### Band gaps across crystals of space group Pnma

I ran LDA calculations in GPAW with local orbitals on 8 crystals of space group Pnma, and the table below collects their band gaps. Before these calculations, all structures were relaxed with rev-vdW-DF2. The mean atomic mass is not a calculated result. It follows directly from the formula.

```json
[
  {"crystal": "GeS", "band gap (eV)": 1.0, "mean atomic mass (u)": 52},
  {"crystal": "SnBr2", "band gap (eV)": 2.5, "mean atomic mass (u)": 93},
  {"crystal": "SnSe", "band gap (eV)": 0.5, "mean atomic mass (u)": 99},
  {"crystal": "MgGeO2", "band gap (eV)": 1.2, "mean atomic mass (u)": 32},
  {"crystal": "GeF2", "band gap (eV)": 4.0, "mean atomic mass (u)": 37},
  {"crystal": "SnCl2", "band gap (eV)": 2.9, "mean atomic mass (u)": 63},
  {"crystal": "SnI2", "band gap (eV)": 1.7, "mean atomic mass (u)": 124},
  {"crystal": "CdGeO2", "band gap (eV)": 1.6, "mean atomic mass (u)": 54}
]
```

For band gap, the range runs from 0.5 eV for SnSe up to 4.0 eV for GeF2. The mean atomic mass does not follow the band gap in any clear way here. I see a steady fall of the band gap in the series SnCl2 2.9 eV, SnBr2 2.5 eV, SnI2 1.7 eV, where one element moves down its group.